Point defects in crystals that contain sulfur: change in volume per atom and distance to the site's neighbours

Each of the 12 point defects in crystals that contain sulfur in the table was calculated with HSE06 in the unnamed code, and the columns give the change in volume per atom and distance to the site's neighbours that came out.

| crystal | crystal structure | defect | change in volume (%) | mean distance to neighbours (Å) |
|---|---|---|---|---|
| Cu3SbS4 | I-42m | 12.5% N | -6.033 | 1.9752 |
| ZnS | P6_3mc | C-doped, cell of 32 atoms | -1.512 | 2.2011 |
| Ag3AsS4 | Pmn2_1 | Ge-doped, cell of 32 atoms | -0.504 | 2.2217 |
| NbS | NiAs type | N-doped, cell of 36 atoms | -1.253 | 2.2939 |
| Ag2GeS3 | Cmc2_1 | Ga-doped, cell of 36 atoms | -0.381 | 2.2954 |
| CuBS2 | I-42d | Ag-doped, cell of 40 atoms | 1.435 | 2.4395 |
| CuSbS2 | Pnma | Si-doped, cell of 32 atoms | -0.153 | 2.4758 |
| BaLaAlS4 | P2_1/m | Sn-doped, cell of 28 atoms | 2.701 | 2.4807 |
| Cu3AsS4 | Pmn2_1 | Hg-doped, cell of 32 atoms | 3.025 | 2.5579 |
| AlAgS2 | P3m1 | 12.5% Te | 5.969 | 2.6326 |
| PtS | P4_2/m | 12.5% Bi | 5.486 | 2.6746 |
| In2S3 | R-3c | Bi-doped, cell of 40 atoms | 1.485 | 2.7667 |

Crystals with a larger distance to the site's neighbours tend to have a larger change in volume per atom as well, though this is not a strict rule. The tendency does not hold for Bi-doped In2S3 and Hg-doped Cu3AsS4. The distance to the site's neighbours of Bi-doped In2S3 is larger, 2.7667 Å compared with 2.5579 Å, but its change in volume per atom, 1.485 %, is smaller than that of Hg-doped Cu3AsS4, 3.025 %. Bi-doped In2S3 has the largest distance to the site's neighbours in the table, at 2.7667 Å, and Cu3SbS4 with 12.5% N has the smallest distance to the site's neighbours, at 1.9752 Å.